Formation energy and mean nearest-neighbour distance of crystals that contain indium

Below are 14 crystals that contain indium. For each, formation energy and mean nearest-neighbour distance were calculated with vdW-DF-cx, using SIESTA 5.4.2.

| crystal | structure | formation energy (eV/atom) | mean nearest-neighbour distance (Å) |
|---|---|---|---|
| ScAl2InO6 | R3 | -2.942 | 1.94 |
| InWO4 | Cmmm | -1.902 | 1.99 |
| Na5InSe2S2 | P2_1 | -1.139 | 2.70 |
| ScInN2 | R3m | -1.064 | 2.11 |
| ScAlIn2N4 | Cmmm | -0.853 | 2.20 |
| ScInGe2Te5 | P3m1 | -0.467 | 2.92 |
| InCuAgPt | Pmmm | -0.150 | 2.78 |
| In3SbAs2 | P3m1 | -0.140 | 2.69 |
| In3Ag5Au4 | P3m1 | -0.111 | 2.86 |
| Ga2In2BiAs3 | P3m1 | -0.097 | 2.62 |
| GaInSbP | Cm | -0.091 | 2.52 |
| In4Sb3P | Amm2 | -0.060 | 2.72 |
| In2Bi | antifluorite | 0.119 | 3.23 |
| In2Pb | antifluorite | 0.169 | 3.17 |

The mean nearest-neighbour distance is largest for In2Bi (3.23 Å) and smallest for ScAl2InO6 (1.94 Å). Where the formation energy is higher, the mean nearest-neighbour distance is mostly larger too. GaInSbP does not follow this. Its formation energy is higher than that of ScInGe2Te5, -0.091 eV/atom against -0.467 eV/atom. Yet its mean nearest-neighbour distance is smaller: 2.52 Å against 2.92 Å. A further exception follows. Ga2In2BiAs3 has a higher formation energy than InCuAgPt (-0.097 eV/atom against -0.150 eV/atom). Its mean nearest-neighbour distance is smaller (2.62 Å against 2.78 Å).